## Computed density and lattice parameter a of crystals of space group R-3m that contain sulfur

We calculated the density and lattice parameter a of 8 crystals of space group R-3m that contain sulfur with PBEsol+D3(BJ) in GPAW 26.7.0. The table reports the results. The mean atomic mass is not a result of the calculations. It follows directly from the formula.

```json
[
  {"crystal": "Mg2SeS", "mean atomic mass (u)": 40, "density (g/cm³)": 3.671, "a (Å)": 3.7095},
  {"crystal": "ZnPbS2", "mean atomic mass (u)": 84, "density (g/cm³)": 7.137, "a (Å)": 3.7692},
  {"crystal": "CdPbS2", "mean atomic mass (u)": 96, "density (g/cm³)": 7.346, "a (Å)": 3.9474},
  {"crystal": "GaS", "mean atomic mass (u)": 51, "density (g/cm³)": 4.088, "a (Å)": 3.5661},
  {"crystal": "HgPbS2", "mean atomic mass (u)": 118, "density (g/cm³)": 8.874, "a (Å)": 4.0033},
  {"crystal": "NaInS2", "mean atomic mass (u)": 50, "density (g/cm³)": 4.242, "a (Å)": 3.7531},
  {"crystal": "MgPbS2", "mean atomic mass (u)": 74, "density (g/cm³)": 5.924, "a (Å)": 3.8457},
  {"crystal": "KLaS2", "mean atomic mass (u)": 61, "density (g/cm³)": 3.740, "a (Å)": 4.1938}
]
```

Of all crystals in the table, HgPbS2 has the highest density, at 8.874 g/cm³. The lowest density belongs to Mg2SeS, at 3.671 g/cm³. On the whole, the crystals with the higher density are also those with the higher mean atomic mass. Compare NaInS2 with KLaS2. The density is 4.242 g/cm³ for NaInS2 and 3.740 g/cm³ for KLaS2. The mean atomic mass, however, is 50 u for NaInS2 and 61 u for KLaS2, so it is lower for NaInS2. The atoms in KLaS2 are heavier than those in NaInS2. They also occupy more room, 26.9 Å³ per atom against 19.8 Å³. The volume difference is the larger effect, and it makes KLaS2 the less dense crystal. The density climbs steadily in the series ZnPbS2 7.137 g/cm³, CdPbS2 7.346 g/cm³, HgPbS2 8.874 g/cm³, in which one element descends its group.